Table of minimum optical phonon frequency, band gap, mean nearest-neighbour distance and maximum zone-centre phonon frequency without LO shift for crystals that contain oxygen

Each of the 13 crystals that contain oxygen in this table comes with its minimum optical phonon frequency, band gap, mean nearest-neighbour distance and maximum zone-centre phonon frequency without LO shift, as calculated with PBEsol in the unnamed code.

| crystal | min. optical phonon at Γ (cm⁻¹) | band gap (eV) | mean nearest-neighbour distance (Å) | max. phonon at Γ, no LO shift (cm⁻¹) |
|---|---|---|---|---|
| LiNbO3 (P4mm) | 168 | 1.8 | 1.9233 | 747 |
| MnCoC2O6 (R-3) | 154 | 0.0 | 1.4565 | 1370 |
| ZrSeO (P2_13) | 131 | 1.9 | 2.2865 | 528 |
| Y2CN2O2 (P-3m1) | 120 | 3.9 | 1.7923 | 2112 |
| SiCO4 (P2) | 93 | 6.4 | 1.4427 | 1255 |
| LaScO3 (Pnma) | 90 | 3.9 | 2.1439 | 660 |
| VSnO2 (R-3m) | 56 | 0.0 | 2.0983 | 484 |
| YTaO4 (Pmn2_1) | 19 | 4.4 | 1.9384 | 953 |
| SrSnO3 (R-3c) | −29 | 1.9 | 2.1454 | 733 |
| Li2TaNbO6 (R-3) | −93 | 2.9 | 1.9822 | 888 |
| Sr3Ta2O8 (R-3m) | −104 | 4.1 | 1.9833 | 890 |
| La2YAlO6 (P4/mmm) | −287 | 1.7 | 2.1049 | 840 |
| HfSnO4 (P4/mmm) | −358 | 0.8 | 2.1932 | 656 |

ZrSeO has the largest mean nearest-neighbour distance in the table, at 2.2865 Å, and SiCO4 the smallest, at 1.4427 Å. Here maximum zone-centre phonon frequency without LO shift and mean nearest-neighbour distance pull in opposite directions. Where the maximum zone-centre phonon frequency without LO shift is higher, the mean nearest-neighbour distance is usually smaller. Compare SrSnO3 with VSnO2. SrSnO3 has a higher maximum zone-centre phonon frequency without LO shift, 733 cm⁻¹ against 484 cm⁻¹, and still its mean nearest-neighbour distance, at 2.1454 Å, is larger than that of VSnO2, at 2.0983 Å. Some entries in this phonon table carry a minus sign. These are imaginary frequencies, written as negative values, and they tell us that the structure is not stable in this form.